**Crystals that contain hafnium compared by heat capacity at 300 K and formation energy**

This table holds calculated values of heat capacity at 300 K and formation energy for 6 crystals that contain hafnium. The calculations used PBEsol and were run in VASP.

| crystal | isobaric heat capacity at 300 K (J/(K·mol of atoms)) | formation energy (eV/atom) |
|---|---|---|
| HfN (rock salt) | 20.0 | −1.980 |
| ZrHf3N4 (Pm-3m) | 20.0 | −1.974 |
| HfTa3B8 (P6/mmm) | 16.6 | −0.808 |
| HfRu (CsCl type) | 24.1 | −0.790 |
| ZrHf3Ni4Sn4 (P-43m) | 23.8 | −0.708 |
| Hf3Be (P6_3/mmc) | 24.2 | 0.108 |

Hf3Be reaches the highest formation energy in the table (0.108 eV/atom), while HfN has the lowest (−1.980 eV/atom). As the formation energy grows, the heat capacity at 300 K tends to grow with it, though not in every case. An exception appears between HfTa3B8 (formation energy −0.808 eV/atom, heat capacity at 300 K 16.6 J/(K·mol of atoms)) and HfN (formation energy −1.980 eV/atom, heat capacity at 300 K 20.0 J/(K·mol of atoms)). The formation energy is higher for HfTa3B8, but its heat capacity at 300 K is lower.